Listed below are the lattice parameter c, effective electron mass and density of 6 crystals of space group R3m that contain tin. None of the values is taken from experiment: each was calculated with r2SCAN+D3(BJ)-ATM, with the unnamed code used for the runs.

| crystal | c (Å) | electron mass (mₑ) | density (g/cm³) |
|---|---|---|---|
| Zr2AuIrSn2 | 22.11 | 0.6 | 10.27 |
| Zn3CdSiSnO8 | 14.71 | 0.3 | 6.22 |
| CdCu3SiSnO8 | 16.22 | 2.2 | 6.16 |
| MgZn3SiSnO8 | 14.58 | 0.3 | 5.59 |
| Mg3CdSiSnO8 | 14.59 | 0.3 | 4.97 |
| Mg3ZnSiSnO8 | 14.35 | 0.3 | 4.72 |

- The lattice parameter c ranges from 14.35 Å for Mg3ZnSiSnO8 to 22.11 Å for Zr2AuIrSn2.
- On the whole, a larger lattice parameter c is accompanied by a higher density, though some exceptions occur.
- The trend does not hold for CdCu3SiSnO8 and Zn3CdSiSnO8: although CdCu3SiSnO8 has the larger lattice parameter c of the two (16.22 Å against 14.71 Å), its density of 6.16 g/cm³ is lower than the 6.22 g/cm³ of Zn3CdSiSnO8.